# A table of minimum direct gaps for crystals that contain indium

For 10 crystals that contain indium we list here the minimum direct gaps, which were obtained from calculations with PBE0, carried out in VASP 6.6.1. Before these calculations were made, the structures had been relaxed with a different method, PBE. The mean atomic mass is listed alongside the calculated values, although it follows simply from the composition given by the formula.

```
crystal    structure  mean atomic mass (u)  minimum direct gap (eV)
In8Te6SeS       Cmm2                112.20                    1.123
AlInO3      P6_3/mmc                 37.96                    4.817
AlIn4AsP4         Cm                 68.51                    1.998
InCuO2      P6_3/mmc                 52.59                    3.186
In2CdO4       spinel                 58.01                    3.159
ScInN2          R-3m                 46.95                    4.123
YAlInN3         I4mm                 45.45                    2.547
InF3            R-3c                 42.95                    6.916
ScAlInN3        P3m1                 38.13                    4.265
ScInO3      P6_3/mmc                 41.55                    4.417
```

The minimum direct gap and the mean atomic mass tend to run in opposite directions: where the minimum direct gap is larger, the mean atomic mass is mostly lower. A departure from this tendency is seen for InCuO2 and YAlInN3. Of the two, InCuO2 has the larger minimum direct gap, 3.186 eV compared with 2.547 eV, whereas its mean atomic mass, 52.59 u, is higher than the 45.45 u of YAlInN3. The minimum direct gaps range from 1.123 eV for In8Te6SeS up to 6.916 eV for InF3.